**Computed effective electron mass and band gap in crystals of space group R32**

For 7 crystals of space group R32 I calculated the effective electron mass and band gap with PBE, using CP2K 2026.2, and the following table sets out the results. For the structures I relied on a prior relaxation with PBEsol, a separate method from the one behind these numbers. The column with the mean atomic mass needs no calculation, since the formula already fixes it.

| crystal | electron mass (mₑ) | mean atomic mass (u) | band gap (eV) |
|---|---|---|---|
| YInO3 | 0.3 | 50 | 2.7 |
| YGaO3 | 0.4 | 41 | 3.2 |
| YAlO3 | 0.5 | 33 | 4.3 |
| YTlO3 | 0.3 | 68 | 1.2 |
| AlInO3 | 0.3 | 38 | 2.6 |
| GaInO3 | 0.2 | 47 | 1.6 |
| CdSnO3 | 0.1 | 56 | 0.5 |

At one end of the range in band gap stands YAlO3 with 4.3 eV, at the other CdSnO3 with 0.5 eV. As a rough rule, the larger the effective electron mass, the larger the band gap, with some exceptions. Compare YTlO3 and GaInO3. The effective electron mass is 0.3 mₑ for YTlO3 and 0.2 mₑ for GaInO3, the band gap 1.2 eV and 1.6 eV. Here the crystal with the larger effective electron mass has the smaller band gap, contrary to the trend. Going down the group in the series YAlO3 4.3 eV, YGaO3 3.2 eV, YInO3 2.7 eV, YTlO3 1.2 eV, the band gap falls at every step. Of the crystals in the table, 4 contain yttrium. Their mean band gap is 2.9 eV, against 1.6 eV for the remaining ones.